The calculations cover 15 crystals of space group P6_3/mmc. They were run with AM05 in VASP 6.6.1. The table collects the resulting density, volume per atom and density of states near the Fermi level. Note the difference in origin: the mean atomic mass is set by the formula, while the other values are calculated.

| crystal | mean atomic mass (u) | density (g/cm³) | volume per atom (Å³) | DOS within 0.2 eV of the Fermi level (states/eV per atom) |
|---|---|---|---|---|
| Ag | 107.87 | 10.73 | 16.69 | 0.3 |
| Nb2AsC | 68.19 | 8.02 | 14.11 | 0.4 |
| Ti2GeC | 45.09 | 5.76 | 13.00 | 0.4 |
| Nb2AlC | 56.20 | 6.49 | 14.39 | 0.4 |
| SiGe2 | 57.78 | 5.63 | 17.03 | 0.4 |
| Nb2CS | 57.47 | 7.08 | 13.49 | 0.4 |
| Pt2Si | 139.41 | 16.04 | 14.43 | 0.4 |
| Ti2AlN | 34.18 | 4.41 | 12.86 | 0.5 |
| MgVN2 | 25.82 | 4.78 | 8.96 | 0.5 |
| VCuO2 | 36.62 | 6.13 | 9.93 | 0.5 |
| Mo2GeC | 69.14 | 8.85 | 12.97 | 0.6 |
| Ni2Si | 48.49 | 7.62 | 10.56 | 0.6 |
| TlCuO2 | 74.98 | 8.09 | 15.39 | 0.7 |
| Ti2In | 70.18 | 6.52 | 17.89 | 1.3 |
| Pd | 106.42 | 12.18 | 14.50 | 2.2 |

Crystals with a larger volume per atom mostly have a higher mean atomic mass as well. This is a tendency, not a strict rule. An exception appears with Nb2AlC and Mo2GeC. Of the two, Nb2AlC has the larger volume per atom: 14.39 Å³ versus 12.97 Å³. Its mean atomic mass, however, is lower: 56.20 u versus 69.14 u. The range of the volume per atom runs from 8.96 Å³ for MgVN2 to 17.89 Å³ for Ti2In.